**Crystals that contain strontium: band gap and effective hole mass**

The following table gathers 6 crystals that contain strontium, together with their band gap and effective hole mass as calculated at the MS2 level in VASP 6.6.1. The crystal structures used here had been relaxed beforehand with r2SCAN. The mean atomic mass is included for comparison. It follows from the formula rather than from any calculation.

```
crystal             band gap (eV)  mean atomic mass (u)  hole mass (mₑ)
Sr2Sn (Pnma)                  0.4                  98.0           0.296
Sr2Ge (Pnma)                  0.6                  82.6           0.298
Sr2Si (Pnma)                  0.6                  67.8           0.387
SrZr2PbO6 (Cmmm)              3.2                  57.3           0.520
Sr2Al3Ge3PbH3 (R3)            0.6                  57.0           0.591
SrCaZr2O6 (Cmmm)              3.6                  40.6           1.272
```

There is a general tendency in the table for the effective hole mass to increase as the band gap increases. Not every pair follows the trend. Compare SrZr2PbO6 and Sr2Al3Ge3PbH3: the band gap is 3.2 eV for SrZr2PbO6 and 0.6 eV for Sr2Al3Ge3PbH3, while the effective hole mass is 0.520 mₑ and 0.591 mₑ, so here the effective hole mass is smaller for the crystal whose band gap is larger. The band gap ranges from 0.4 eV for Sr2Sn up to 3.6 eV for SrCaZr2O6.